# Calcium-doped crystals and their calculated change in volume per atom and substitution energy

Calculations with PBE in Quantum ESPRESSO supply the change in volume per atom and substitution energy of the 8 calcium-doped crystals shown below.

```
crystal    crystal structure                                                             defect  change in volume (%)  substitution energy (eV)
YCrO4                 I4_1/a                                         Ca-doped, cell of 24 atoms                  1.03                     1.636
Cs2NaInF6              Fm-3m                                         Ca-doped, cell of 40 atoms                  1.40                    −0.854
LaY2ScO6                  R3                                         Ca-doped, cell of 30 atoms                  0.42                     3.733
MgCdC2O6                 R-3                                         Ca-doped, cell of 40 atoms                  3.72                    −0.874
Sr3Ti2O7              I4/mmm                                         Ca-doped, cell of 24 atoms                 −0.91                     0.320
SrGe2              CdI2 type                                         Ca-doped, cell of 27 atoms                 −0.94                     0.160
RbBr                    Immm  Ca-doped, +3% biaxial strain in the (110) plane, cell of 32 atoms                 −0.26                     1.262
K2TaNbO6               Fm-3m                                         Ca-doped, cell of 30 atoms                 −0.18                    −1.792
```

At the upper end of the range in change in volume per atom stands Ca-doped MgCdC2O6, with 3.72 %. At the lower end stands Ca-doped SrGe2, with −0.94 %. No clear relation between the change in volume per atom and the substitution energy can be discerned in this table. Only neutral defects are treated, and the pure elements serve as the reservoirs with which atoms are exchanged.